### Overview of density and volume per atom in crystals that contain carbon

For this table we calculated the density and volume per atom of 9 crystals that contain carbon, using PET-OMat-S as implemented in UPET 0.3.1. Unlike the other columns, the mean atomic mass is worked out from the formula alone.

| crystal | mean atomic mass (u) | density (g/cm³) | volume per atom (Å³) |
|---|---|---|---|
| Si9C (R3m) | 26 | 2.4 | 18.37 |
| Al4SeC2S (I-4) | 30 | 3.1 | 16.12 |
| ZrCrCN (P3m1) | 42 | 6.3 | 11.17 |
| VMoC (I-4m2) | 53 | 7.3 | 11.97 |
| Sc2Ni3Ru3C2 (P-4m2) | 59 | 7.8 | 12.56 |
| SiGe8SnC2 (Cm) | 63 | 5.2 | 20.14 |
| TaNbWC3 (Imm2) | 82 | 12.4 | 11.06 |
| ZrHf4C5 (R-3m) | 87 | 11.4 | 12.63 |
| PtSiSnC (P3m1) | 88 | 8.8 | 16.76 |

At the upper end of the density range is TaNbWC3, with 12.4 g/cm³. At the lower end is Si9C, with 2.4 g/cm³. On the whole, density and mean atomic mass rise together here: a higher density usually comes with a higher mean atomic mass. One exception is VMoC. Its density is higher than that of SiGe8SnC2 (7.3 g/cm³ against 5.2 g/cm³), yet its mean atomic mass is lower (53 u against 63 u). Even with heavier atoms, SiGe8SnC2 is less dense than VMoC, since its volume per atom of 20.14 Å³ is larger than the 11.97 Å³ of VMoC.